**Crystals of the CsCl type, calculated Young's modulus, lattice parameter a, Poisson's ratio and density of states near the Fermi level**

The table below lists the Young's modulus, lattice parameter a, Poisson's ratio and density of states near the Fermi level of 8 crystals of the CsCl type, as calculated with PBE in VASP 6.6.1.

| crystal | Young's modulus (GPa) | a (Å) | Poisson's ratio | DOS within 0.2 eV of the Fermi level (states/eV per atom) |
|---|---|---|---|---|
| BeNi | 236 | 2.612 | 0.2841 | 0.50 |
| BePd | 173 | 2.829 | 0.3355 | 0.42 |
| ReMo | 326 | 3.135 | 0.3257 | 0.99 |
| CdCu | 71 | 3.205 | 0.3650 | 0.27 |
| TiAg | 87 | 3.284 | 0.3683 | 0.90 |
| CaPd | 55 | 3.540 | 0.3329 | 0.39 |
| CaTl | 43 | 3.904 | 0.2688 | 0.52 |
| SrMg | 29 | 4.186 | 0.2532 | 0.91 |

Crystals with a higher Young's modulus mostly have a smaller lattice parameter a. An exception is found in ReMo and BeNi: ReMo has the higher Young's modulus of the two (326 GPa against 236 GPa), yet its lattice parameter a is larger than that of BeNi (3.135 Å against 2.612 Å).